**Calculated maximum atomic spin moments of crystals that contain arsenic**

The table lists the maximum atomic spin moments of 7 crystals that contain arsenic, which we calculate with revTPSS in VASP 6.6.1. Before these calculations, PBE relaxes all crystal structures. The column of mean atomic masses needs no calculation, since the formula fixes it.

```
crystal     structure  mean atomic mass (u)  max. spin moment of an atom (μB)
V2AsPO8          Amm2                    28                             1.822
VAsO4            Cmcm                    32                             1.804
Mn3AsC          Pm-3m                    50                             0.997
Mn3Co3AsP2      P-62m                    53                             2.997
Mn4Sb3As        P-6m2                    82                             3.341
NdPd2As2       I4/mmm                   101                             3.040
Mn4Bi3As        P-6m2                   115                             3.553
```

- In most cases, a higher mean atomic mass goes with a larger maximum atomic spin moment.
- Mn3AsC and V2AsPO8 go against this tendency. The mean atomic mass of Mn3AsC is higher (50 u against 28 u), yet its maximum atomic spin moment is smaller (0.997 μB against 1.822 μB).
- The maximum atomic spin moment is largest for Mn4Bi3As, at 3.553 μB, and smallest for Mn3AsC, at 0.997 μB.